### Computed maximum instantaneous d-shell moments for a set of crystals of two elements

This section turns to 6 crystals of two elements, whose maximum instantaneous d-shell moments were computed with PBEsol+DMFT as implemented in w2dynamics 1.1.5 on the bands of Quantum ESPRESSO 7.5 and are listed in the table that follows. Structural relaxation had been performed earlier with r2SCAN, and the resulting crystal structures were used as they were. The DMFT results are for the paramagnetic state at 600 K. The mean atomic mass requires no calculation, since it is fixed by the chemical formula alone.

| crystal | mean atomic mass (u) | max. instantaneous moment of a d shell (μB) |
|---|---|---|
| FeNi3 (I4/mmm) | 58.0 | 2.74 |
| Ti3Mo2 (R-3m) | 67.1 | 1.74 |
| Ta3Nb (Fm-3m) | 158.9 | 1.73 |
| RuO2 (rutile) | 44.4 | 1.67 |
| Ga2Ru (Fddd) | 80.2 | 1.46 |
| Ni2Si (antifluorite) | 48.5 | 0.98 |

Of all the crystals listed, FeNi3 shows the largest maximum instantaneous d-shell moment (2.74 μB), while the smallest maximum instantaneous d-shell moment belongs to Ni2Si (0.98 μB). In this table, the maximum instantaneous d-shell moment and the mean atomic mass do not appear to be related in any clear way.